Density of states near the Fermi level and elastic constant C11 of crystals of two elements

Calculations with optB86b-vdW in VASP give the density of states near the Fermi level and elastic constant C11 of the 10 crystals of two elements listed in the table below.

```
crystal               DOS within 0.2 eV of the Fermi level (states/eV per atom)  C11 (GPa)
VC (rock salt)                                                             0.57     676.91
Rh2As (antifluorite)                                                       0.36     363.82
MnCo (CsCl type)                                                           0.91     315.54
Ni3Pt (Cu3Au type)                                                         1.65     295.67
CuPd (CsCl type)                                                           0.67     193.52
NiSi2 (fluorite)                                                           0.30     182.02
AuSb2 (fluorite)                                                           0.33      90.14
Ga2Au (antifluorite)                                                       0.32      89.93
LiGa (Fd-3m)                                                               0.17      61.73
LiZn (Fd-3m)                                                               0.31      59.19
```

Of all the crystals in the table, VC has the highest elastic constant C11, 676.91 GPa, and LiZn the lowest, 59.19 GPa. A higher elastic constant C11 mostly goes together with a higher density of states near the Fermi level in this table, although some crystals depart from this. The tendency does not hold for VC and Ni3Pt. Here the crystal with the higher elastic constant C11, VC (676.91 GPa against 295.67 GPa), has the lower density of states near the Fermi level: 0.57 states/eV per atom against 1.65 states/eV per atom.